The values of density, lattice parameter c and lattice parameter b in this table are calculated, not measured. They come from PBEsol runs in CP2K for 6 crystals of space group P2_1/m that contain nitrogen.

| crystal | density (g/cm³) | c (Å) | b (Å) |
|---|---|---|---|
| Zr2TiN3 | 6.8 | 7.731 | 3.162 |
| Si2GeN4 | 3.9 | 7.810 | 2.984 |
| HfSi2N4 | 5.6 | 7.905 | 3.062 |
| Hf2GeN4 | 7.9 | 8.560 | 3.364 |
| GeSn2N4 | 5.5 | 8.697 | 3.352 |
| HfSn2N4 | 6.7 | 8.870 | 3.487 |

In this table, the lattice parameter c tends to be larger where the lattice parameter b is larger. Zr2TiN3 and Si2GeN4 do not fit the tendency. The lattice parameter b is 3.162 Å for Zr2TiN3 and 2.984 Å for Si2GeN4. The lattice parameter c is 7.731 Å for Zr2TiN3 and 7.810 Å for Si2GeN4, so the lattice parameter c of Zr2TiN3 is smaller. Of all entries, HfSn2N4 shows the largest lattice parameter b (3.487 Å). The smallest lattice parameter b belongs to Si2GeN4 (2.984 Å).